Below are lattice parameters a of 14 crystals of space group R3m that contain carbon. They come from rev-vdW-DF2 calculations run in VASP 6.6.1. The formula of each crystal fixes its mean atomic mass. The calculations play no part in it.

```
crystal     a (Å)  mean atomic mass (u)
TaSnPbC      3.36                   130
GePb2C2      3.24                   102
TaC          3.20                    96
VGeSnC       3.14                    64
Si4Ge4PbC    3.57                    62
ZrSi4Ge4C    3.74                    51
ZrTiC        3.20                    50
GeSn3C6      3.04                    50
Ge3C2        3.18                    48
PtSi4SnC4    3.09                    47
Ge2Sn3C9     3.01                    44
ZrSi3Ge2C2   3.08                    43
Si3GeSnC3    3.09                    39
Si4GeSnC4    3.09                    35
```

ZrSi4Ge4C has the largest lattice parameter a in the table, at 3.74 Å. Ge2Sn3C9 has the smallest, at 3.01 Å. Where the mean atomic mass is higher, the lattice parameter a is usually larger too. One exception involves GePb2C2 and ZrSi4Ge4C. Of the two, GePb2C2 has the higher mean atomic mass, 102 u to 51 u. Its lattice parameter a, at 3.24 Å, is smaller than the 3.74 Å of ZrSi4Ge4C.